Crystals that contain boron: calculated effective hole mass and effective electron mass

Calculated values of the effective hole mass and effective electron mass are presented for 15 crystals that contain boron. The calculations were carried out with VASP at the mBJ level. Structural relaxation was carried out beforehand at the PBEsol level. The mean atomic mass listed in the table is obtained from the composition alone and not from the calculations.

| crystal | hole mass (mₑ) | electron mass (mₑ) | mean atomic mass (u) |
|---|---|---|---|
| BPO4 (I-4) | 4.98 | 0.68 | 17.6 |
| AlBN2 (P3m1) | 0.87 | 0.50 | 16.5 |
| GaBN2 (P3m1) | 0.80 | 0.40 | 27.1 |
| Al2BP3 (I-4m2) | 0.41 | 0.40 | 26.3 |
| Al5B2P7 (Imm2) | 0.40 | 0.40 | 26.7 |
| B8P7N (P3m1) | 0.40 | 0.60 | 19.8 |
| Al2BAsP2 (I-4m2) | 0.35 | 0.41 | 33.6 |
| B3P2N (Imm2) | 0.33 | 0.41 | 18.1 |
| BAs (wurtzite) | 0.32 | 0.33 | 42.9 |
| Ga2BP3 (I-4m2) | 0.31 | 0.42 | 40.5 |
| Al3Ga2BAs6 (P31m) | 0.28 | 0.14 | 56.7 |
| Al2GaBAs4 (P-42m) | 0.26 | 0.25 | 54.3 |
| B2SbAs (R3m) | 0.24 | 0.32 | 54.6 |
| GaB3As4 (P-43m) | 0.23 | 0.28 | 50.2 |
| GaIn2BAs4 (I-4) | 0.18 | 0.10 | 76.2 |

BPO4 shows the largest effective electron mass of the set (0.68 mₑ). At the other end lies GaIn2BAs4, with 0.10 mₑ. A higher mean atomic mass is, for the most part, accompanied by a smaller effective electron mass. Comparing Ga2BP3 with Al2BP3 illustrates a departure from the trend. With a mean atomic mass of 40.5 u against 26.3 u, Ga2BP3 might be expected to follow the pattern, yet its effective electron mass of 0.42 mₑ is larger than the 0.40 mₑ found for Al2BP3. A second counter-example is provided by Al2BAsP2 and Al5B2P7, where Al2BAsP2 has the higher mean atomic mass (33.6 u and 26.7 u, respectively) but its effective electron mass is larger (0.41 mₑ and 0.40 mₑ, respectively). The mean effective electron mass is 0.26 mₑ for the 7 crystals that contain arsenic and 0.48 mₑ for all others. Calculations of this sort leave open whether every crystal here can be made, and some remain purely theoretical.